This table covers 13 films with (11-20) faces. Their electron affinity, minimum direct gap and ionisation energy were obtained from calculations with WC in GPAW. The crystal structures were relaxed beforehand with r2SCAN.

| crystal | crystal structure | film | electron affinity (eV) | minimum direct gap (eV) | ionisation energy (eV) |
|---|---|---|---|---|---|
| ZnCdSe2(11-20) | R3m | 8.3 Å | 4.17 | 1.583 | 5.76 |
| Cd2PCl(11-20) | R3m | 4.3 Å | 3.66 | 2.440 | 5.65 |
| MgPbSe2(11-20) | R-3m | 4.1 Å | 3.09 | 2.414 | 5.30 |
| GaInAsN(11-20) | P3m1 | 3.8 Å | 3.40 | 1.989 | 5.30 |
| HgZnTe2(11-20) | R3m | 4.4 Å | 3.45 | 1.880 | 5.21 |
| AlBN2(11-20) | P3m1 | 8.6 Å | 2.34 | 2.853 | 5.19 |
| ZnPbS2(11-20) | R3m | 7.8 Å | 3.50 | 1.903 | 5.16 |
| InAlSb2(11-20) | P3m1 | 6.7 Å | 4.45 | 0.979 | 5.02 |
| Si3GeSn2(11-20) | P3m1 | 6.1 Å, H-capped | 3.27 | 1.393 | 4.67 |
| YTlS2(11-20) | R-3m | 5.9 Å | 3.33 | 1.279 | 4.27 |
| CaBe2As2(11-20) | P-3m1 | 5.8 Å | 3.11 | 1.290 | 4.21 |
| LuZnCuAs2(11-20) | P3m1 | 8.1 Å | 3.56 | 0.620 | 4.11 |
| HfSiC2(11-20) | P3m1 | 10.1 Å | 2.52 | 1.386 | 3.82 |

In most pairs of crystals, the one whose ionisation energy is higher also has the larger minimum direct gap. ZnCdSe2(11-20) has a higher ionisation energy than AlBN2(11-20) (5.76 eV against 5.19 eV), yet its minimum direct gap is smaller, at 1.583 eV against 2.853 eV. Among the crystals listed, AlBN2(11-20) has the largest minimum direct gap, at 2.853 eV, and LuZnCuAs2(11-20) the smallest minimum direct gap, at 0.620 eV. HgZnTe2(11-20) and AlBN2(11-20) have nearly the same ionisation energy (5.21 eV and 5.19 eV) but clearly different values of the minimum direct gap, at 1.880 eV and 2.853 eV.